**Crystals that contain germanium: Young's modulus and static permittivity from calculation**

The table below lists the Young's modulus and static permittivity of 7 crystals that contain germanium, all calculated with PBE in VASP 6.6.1.

| crystal | Young's modulus (GPa) | static relative permittivity |
|---|---|---|
| KNaGeF6 (F-43m) | 44 | 5.30 |
| Ge2N2O (Imm2) | 132 | 7.94 |
| ScInSiGeO7 (P1) | 145 | 11.44 |
| Si9Ge (I-4) | 149 | 13.38 |
| HfSiGeSnO8 (P2) | 248 | 19.77 |
| SiGe2SnO8 (P2) | 285 | 15.69 |
| Si3Ge3N8 (R-3m) | 477 | 15.40 |

- Moving to entries with a higher static permittivity, one usually finds that the Young's modulus is higher as well.
- Compared with Si3Ge3N8, HfSiGeSnO8 has a higher static permittivity (19.77 vs. 15.40) and still a lower Young's modulus (248 GPa vs. 477 GPa), contrary to the trend.
- A similar static permittivity does not guarantee a similar Young's modulus: SiGe2SnO8 and Si3Ge3N8 have 15.69 and 15.40, respectively, but 285 GPa and 477 GPa.